Below are formation energy, elastic constant C44, elastic constant C13 and elastic constant C11 for 13 crystals of space group R3m. All values come from MACE-MPA-0+D3(BJ) calculations run in MACE.

| crystal | formation energy (eV/atom) | C44 (GPa) | C13 (GPa) | C11 (GPa) |
|---|---|---|---|---|
| YSc3AlN5 | −1.8360 | 145 | 95 | 394.8 |
| YSc3GaN5 | −1.6408 | 120 | 98 | 374.3 |
| YSc3InN5 | −1.5807 | 116 | 96 | 379.1 |
| MgGeN2 | −0.5450 | 48 | 55 | 248.8 |
| Ga3BP4 | −0.2129 | 39 | 56 | 152.1 |
| ZrGe2SnO6 | −2.0565 | 29 | 65 | 211.7 |
| NbCu3Te3Se | −0.2557 | 22 | 15 | 70.3 |
| InSbTe2Se | −0.2771 | 16 | 21 | 61.5 |
| ZnHgTeSe | −0.2747 | 12 | 32 | 66.9 |
| In2Tl2CdAs4Se | −0.1100 | 12 | 39 | 76.8 |
| In4Se3S | −0.5241 | 11 | 11 | 70.5 |
| InTl3CdAs4Se | −0.0357 | 10 | 39 | 71.6 |
| ZnSnTe2 | −0.2144 | 10 | 13 | 55.6 |

Elastic constant C44 and formation energy mostly change in opposite directions, with higher elastic constants C44 going along with lower formation energies. Ga3BP4 and In4Se3S go against this. Ga3BP4 has the higher elastic constant C44 (39 GPa against 11 GPa), yet its formation energy, −0.2129 eV/atom, is higher than that of In4Se3S, −0.5241 eV/atom. A further case is YSc3InN5 against ZrGe2SnO6. Although YSc3InN5 has the higher elastic constant C44 (116 GPa versus 29 GPa), its formation energy is higher, at −1.5807 eV/atom compared with −2.0565 eV/atom for ZrGe2SnO6.